Calculated ionisation energy, electron affinity and minimum direct gap for films that contain zinc

Below are ionisation energy, electron affinity and minimum direct gap for 16 films that contain zinc. The values come from PBEsol calculations run in Quantum ESPRESSO.

| crystal | crystal structure | film | ionisation energy (eV) | electron affinity (eV) | minimum direct gap (eV) |
|---|---|---|---|---|---|
| Zn4CdSe5(100) | I-4m2 | 4.0 Å | 5.6 | 3.5 | 2.1 |
| Zn3SO2(110) | Cmc2_1 | 5.1 Å | 6.3 | 4.2 | 2.1 |
| SrZnNF(100) | P4/nmm | 7.3 Å | 4.6 | 3.6 | 1.0 |
| ZnSiO3(001) | C2/m | 5.5 Å | 7.1 | 4.6 | 2.5 |
| ZnCd2SeS2(010) | Imm2 | 12.2 Å | 5.7 | 4.3 | 1.4 |
| ZnCd2Te3(11-20) | P3m1 | 9.0 Å | 5.3 | 3.7 | 1.5 |
| MgZn3O4(11-20) | P3m1 | 4.9 Å | 5.9 | 4.0 | 1.9 |
| Zn2Cd2SeS3(11-20) | – | 8 Å, Se at the surface | 6.0 | 3.9 | 2.1 |
| MgZnHgTe3(11-20) | P3m1 | 6.7 Å | 5.3 | 3.8 | 1.5 |
| CaZnF4(010) | Cmmm | 3.5 Å | 6.6 | 2.9 | 3.6 |
| ZnHg4Se5(11-20) | R3m | 4.3 Å | 5.4 | 4.1 | 1.3 |
| ZnS(10-10) | wurtzite | 16.4 Å | 6.0 | 3.8 | 2.2 |
| ZnHg2Te2S(010) | Imm2 | 8.8 Å | 4.9 | 4.4 | 0.5 |
| ZnCd4Te4Se(11-20) | R3m | 8.9 Å | 5.3 | 3.9 | 1.4 |
| Mg5Zn3Hg2O10(11-20) | – | 8 Å, Hg at the surface | 5.0 | 3.3 | 1.9 |
| InGaZnO4(11-20) | R3m | 8.3 Å | 6.1 | 4.7 | 1.5 |

CaZnF4(010) has the largest minimum direct gap in the table, 3.6 eV. ZnHg2Te2S(010) has the smallest, 0.5 eV. Sorting by ionisation energy brings out a trend. A higher ionisation energy generally means a larger minimum direct gap. The tendency does not always hold. For ZnCd2SeS2(010), the ionisation energy is higher than for Mg5Zn3Hg2O10(11-20) (5.7 eV against 5.0 eV), and still its minimum direct gap is smaller (1.4 eV against 1.9 eV). Split the table into the 4 crystals that contain tellurium and the rest. The mean minimum direct gap is 1.2 eV in the first group and 2.0 eV in the second.